For 16 films that contain aluminium, the following table gives the electron affinity, ionisation energy and minimum direct gap as calculated with HSE06 in VASP 6.6.1. The structures used here come from an earlier relaxation with r2SCAN.

```
crystal             crystal structure    film  electron affinity (eV)  ionisation energy (eV)  minimum direct gap (eV)
Al2CuAsSe2(100)                 I-4m2   7.9 Å                    4.15                    4.98                    1.015
AlSb(110)                 zinc blende   6.5 Å                    4.72                    5.36                    1.044
Al2In3As3P2(11-20)                R3m   6.2 Å                    4.48                    5.69                    1.307
AlIn2Sb3(100)                   I-4m2   9.1 Å                    3.68                    5.03                    1.477
Al3SbAs2(11-20)                  P3m1  10.3 Å                    4.24                    5.48                    1.488
Al4Sb3As(11-20)                   R3m  10.7 Å                    4.17                    5.37                    1.591
AlIn2P2N(11-20)                  P3m1   7.7 Å                    4.14                    5.77                    1.644
Al3Sb2As(010)                    Imm2  19.1 Å                    4.04                    5.34                    1.749
AlGa4Sb5(100)                    Imm2   4.3 Å                    3.67                    5.33                    1.911
Al2PN(11-20)                     P3m1   8.7 Å                    3.53                    5.50                    1.966
Al3Ga2Sb5(11-20)                  R3m   4.3 Å                    3.51                    5.45                    2.065
AlP(110)                  zinc blende  17.4 Å                    4.28                    6.18                    2.299
Al2In2P3N(11-20)                 P3m1   3.8 Å                    3.18                    6.19                    3.017
AlBN2(010)                     Pmc2_1  15.1 Å                    2.72                    6.03                    3.365
ScAlN2(010)                    Pna2_1   6.8 Å                    1.75                    5.29                    3.541
Al3GaO6(11-20)                    R-3   4.9 Å                    3.38                    8.53                    5.211
```

On the whole, crystals with a larger electron affinity have a smaller minimum direct gap, though not every pair follows this. Not all crystals follow this pattern. The electron affinity is larger for AlP(110) (4.28 eV) than for AlIn2Sb3(100) (3.68 eV), whereas the minimum direct gap of AlP(110) (2.299 eV) is larger than that of AlIn2Sb3(100) (1.477 eV). If we split the table, the 3 crystals that contain gallium come to a mean minimum direct gap of 3.062 eV, against 1.962 eV for all others.